Table of mean nearest-neighbour distance, minimum direct gap and ionisation energy for films that contain beryllium

Below are the mean nearest-neighbour distance, minimum direct gap and ionisation energy of 6 films that contain beryllium. All values were calculated with LDA, using GPAW.

```
crystal          crystal structure   film  mean nearest-neighbour distance (Å)  minimum direct gap (eV)  ionisation energy (eV)
BeSnAs2(11-20)                 R3m  7.9 Å                               2.3073                     0.46                     5.1
BeGeAs2(11-20)                 R3m  7.6 Å                               2.2463                     0.64                     5.1
BeGaAgS3(100)                  P-1  9.7 Å                               2.1543                     0.69                     6.0
CaBe2As2(11-20)              P-3m1  9.5 Å                               2.3510                     1.33                     4.2
LiBeAs(001)                 P4/nmm  6.1 Å                               2.4333                     1.37                     3.5
BeSe(110)              zinc blende  3.6 Å                               2.1117                     3.89                     6.5
```

The largest mean nearest-neighbour distance belongs to LiBeAs(001) (2.4333 Å), the smallest mean nearest-neighbour distance to BeSe(110) (2.1117 Å). In most cases, a crystal whose ionisation energy is higher has a smaller mean nearest-neighbour distance.